For 6 films that contain oxygen, we calculated the ionisation energy and electron affinity with PBE+D3(BJ), using SIESTA 5.4.2, and the results are collected in the table below. All structures had previously been relaxed with PBE, a different method from the one used for the properties.

| crystal | crystal structure | film | ionisation energy (eV) | electron affinity (eV) |
|---|---|---|---|---|
| LaLuO3(001) | Pnma | 11.6 Å | 4.8 | 1.518 |
| MgZnO2(100) | Pmn2_1 | 9.9 Å | 5.6 | 3.450 |
| Ga2O3(0001) | R-3c | 6.8 Å | 7.0 | 4.213 |
| AlGaCu2O4(11-20) | P-3m1 | 5.9 Å | 5.0 | 3.924 |
| LaAgO2(11-20) | P6_3/mmc | 5.8 Å | 3.7 | 1.469 |
| MgZn3O4(010) | Amm2 | 11.9 Å | 5.2 | 5.160 |

The electron affinity and the ionisation energy largely move together, so a larger electron affinity mostly comes with a higher ionisation energy. The trend does not hold for AlGaCu2O4(11-20) and MgZnO2(100). Although the electron affinity of AlGaCu2O4(11-20), 3.924 eV, is larger than that of MgZnO2(100), 3.450 eV, its ionisation energy is lower, at 5.0 eV against 5.6 eV.